PW91 calculations in SIESTA give the net spin moment per atom and density of states near the Fermi level shown below for 8 single layers.

<table>
<tr><th>crystal</th><th>net moment per atom (μB)</th><th>DOS within 0.2 eV of the Fermi level (states/eV per atom)</th></tr>
<tr><td>VPtSe2S2</td><td>0.174</td><td>0.38</td></tr>
<tr><td>ZrTiMoS6</td><td>0.191</td><td>0.46</td></tr>
<tr><td>HfVSe2S2</td><td>0.185</td><td>0.47</td></tr>
<tr><td>VSe2</td><td>0.355</td><td>0.48</td></tr>
<tr><td>ZrVSe2S2</td><td>0.184</td><td>0.52</td></tr>
<tr><td>VSnSe2S2</td><td>0.159</td><td>0.52</td></tr>
<tr><td>VSnSe4</td><td>0.154</td><td>0.53</td></tr>
<tr><td>CrBi2Te2S2</td><td>0.571</td><td>0.57</td></tr>
</table>

CrBi2Te2S2 shows the largest net spin moment per atom here (0.571 μB), while VSnSe4 shows the smallest (0.154 μB). Across these crystals, the net spin moment per atom says little about the density of states near the Fermi level.